**Crystals of three elements: calculated density and volume per atom**

For 13 crystals of three elements, the density and volume per atom listed in the table are results of calculations carried out with the chgnet package at the CHGNet 0.3.0 level. The mean atomic mass requires no calculation, since it is fixed by the formula of each crystal.

| crystal | structure | density (g/cm³) | volume per atom (Å³) | mean atomic mass (u) |
|---|---|---|---|---|
| Al3GaO6 | R3 | 4.533 | 9.03 | 24.67 |
| Al2GaN3 | Cmc2_1 | 4.181 | 10.97 | 27.62 |
| Sc2InN3 | P-3m1 | 5.689 | 12.00 | 41.13 |
| WSiO5 | Pm | 5.062 | 13.68 | 41.70 |
| CdNi2O4 | I4_1/amd | 6.027 | 11.56 | 41.97 |
| MnFe2Si | R-3m | 7.417 | 10.90 | 48.68 |
| Y3GaN4 | Cmmm | 5.926 | 13.75 | 49.06 |
| TiIrO4 | Cmmm | 7.654 | 10.99 | 50.68 |
| GaAl3As4 | P-43m | 3.957 | 23.63 | 56.29 |
| Ge2TeSe | Cm | 5.606 | 26.05 | 87.96 |
| LuNi4Sn | F-43m | 10.313 | 14.18 | 88.08 |
| CuAg2Sn | Pmn2_1 | 9.306 | 17.75 | 99.50 |
| GdCuSb2 | P4/nmm | 8.265 | 23.32 | 116.08 |

The data suggest that the mean atomic mass is generally higher in crystals whose volume per atom is larger. One pair that goes against it is Sc2InN3 and MnFe2Si. Although Sc2InN3 has the larger volume per atom, 12.00 Å³ compared with 10.90 Å³, its mean atomic mass of 41.13 u is lower than the 48.68 u of MnFe2Si. A similar volume per atom does not guarantee a similar mean atomic mass: GaAl3As4 and GdCuSb2, with 23.63 Å³ and 23.32 Å³, have mean atomic masses of 56.29 u and 116.08 u.